Results for crystals of space group P3m1: density and mean nearest-neighbour distance

The table lists the density and mean nearest-neighbour distance of 10 crystals of space group P3m1, calculated with vdW-DF3-opt2 in Quantum ESPRESSO 7.5. Unlike the other columns, the mean atomic mass needs no calculation and follows from the formula.

```
crystal,density (g/cm³),mean nearest-neighbour distance (Å),mean atomic mass (u)
Al3Ga2InSb6,4.9,2.690,89
Ga2In4As3P3,5.0,2.500,76
Al3Ga2InAs6,4.5,2.488,65
AlGaSbP,4.2,2.453,62
AlAgS2,4.5,2.412,50
Al3Ga2InP6,3.4,2.389,43
TiTaMoC3,9.5,2.180,60
Al3Ga2InN6,5.0,1.931,35
AlBSbN,4.9,1.858,43
AlBN2,3.3,1.648,16
```

The mean atomic mass and the mean nearest-neighbour distance tend to rise together: where the mean atomic mass is higher, the mean nearest-neighbour distance is usually larger. Compare TiTaMoC3 and AlAgS2: the mean atomic mass of TiTaMoC3 is higher (60 u against 50 u), while its mean nearest-neighbour distance of 2.180 Å is smaller than the 2.412 Å of AlAgS2. Across the table the mean nearest-neighbour distance ranges from 1.648 Å for AlBN2 to 2.690 Å for Al3Ga2InSb6.